**Table of minimum direct gaps for crystals that contain gallium**

The following table holds results for 11 crystals that contain gallium, namely their minimum direct gaps. These were computed with HSE06@PBE in GPAW. The calculations start from structures that were relaxed earlier with PBE. The mean atomic mass in the table is not a result of the calculations. It follows directly from the chemical formula.

```
crystal            mean atomic mass (u)  minimum direct gap (eV)
Li3Al2GaO6 (P31m)                 20.04                    3.039
AlGaO3 (R-3c)                     28.94                    4.509
GaAlN2 (Pca2_1)                   31.18                    4.127
AlGaWO6 (P-42_1m)                 41.84                    3.231
GaN (zinc blende)                 41.87                    2.744
Al2GaInP4 (Pm)                    45.30                    2.104
Ga2S3 (R-3c)                      47.13                    1.314
Ga4InP5 (Imm2)                    54.86                    1.985
Ga2AsP (Pmc2_1)                   61.34                    1.627
Ga6As5P (Cm)                      68.66                    1.130
GaInAsP (P-4m2)                   72.61                    0.864
```

The minimum direct gap ranges from 0.864 eV for GaInAsP to 4.509 eV for AlGaO3. Across most of the table, the crystals with a larger minimum direct gap are the ones with a lower mean atomic mass. Li3Al2GaO6 and GaAlN2 are one counterexample. The minimum direct gap of GaAlN2 (4.127 eV) is larger than that of Li3Al2GaO6 (3.039 eV), but the mean atomic mass of GaAlN2 (31.18 u) is higher than that of Li3Al2GaO6 (20.04 u).